Table entries give the mean nearest-neighbour distance, density and band gap for 12 crystals that contain oxygen. These values come from SCAN calculations carried out in GPAW. The mean atomic mass is not a calculated result. It follows directly from the chemical formula.

\begin{tabular}{lrrrr}
\hline
crystal & mean nearest-neighbour distance (Å) & density (g/cm³) & mean atomic mass (u) & band gap (eV) \\
\hline
ZrSeO (half-Heusler) & 2.5774 & 5.864 & 62 & 1.28 \\
Na3AuO (Pm-3m) & 2.4534 & 5.032 & 56 & 1.34 \\
BaZrO3 (cubic perovskite) & 2.2719 & 6.215 & 55 & 3.75 \\
BaTaO3 (cubic perovskite) & 2.2145 & 8.888 & 73 & 0.00 \\
Sr2HfPbO6 (I4/m) & 2.1800 & 7.754 & 66 & 2.97 \\
SnO2 (P4\_2/mnm) & 2.0568 & 6.964 & 50 & 1.86 \\
SrTiO3 (R3m) & 2.0492 & 5.080 & 37 & 2.55 \\
PbTiO3 (P4mm) & 1.9835 & 7.676 & 61 & 2.15 \\
MgO (zinc blende) & 1.9743 & 2.824 & 20 & 4.32 \\
TiO2 (I4\_1/amd) & 1.9338 & 3.872 & 27 & 2.59 \\
TiSiO4 (F-43m) & 1.6531 & 1.882 & 23 & 4.64 \\
CsKSnH6O6 (R3) & 1.2943 & 3.742 & 26 & 4.34 \\
\hline
\end{tabular}

Crystals with a larger band gap tend to have a lower mean atomic mass. The tendency does not hold for Sr2HfPbO6 and SnO2: Sr2HfPbO6 has the larger band gap, 2.97 eV against 1.86 eV, but a higher mean atomic mass, 66 u against 50 u. The tendency is broken once more by BaZrO3 in comparison with SrTiO3. Of the two, BaZrO3 shows the larger band gap, 3.75 eV as opposed to 2.55 eV. Its mean atomic mass of 55 u is higher than that of SrTiO3, which is 37 u. The band gap ranges from 0.00 eV for BaTaO3 to 4.64 eV for TiSiO4.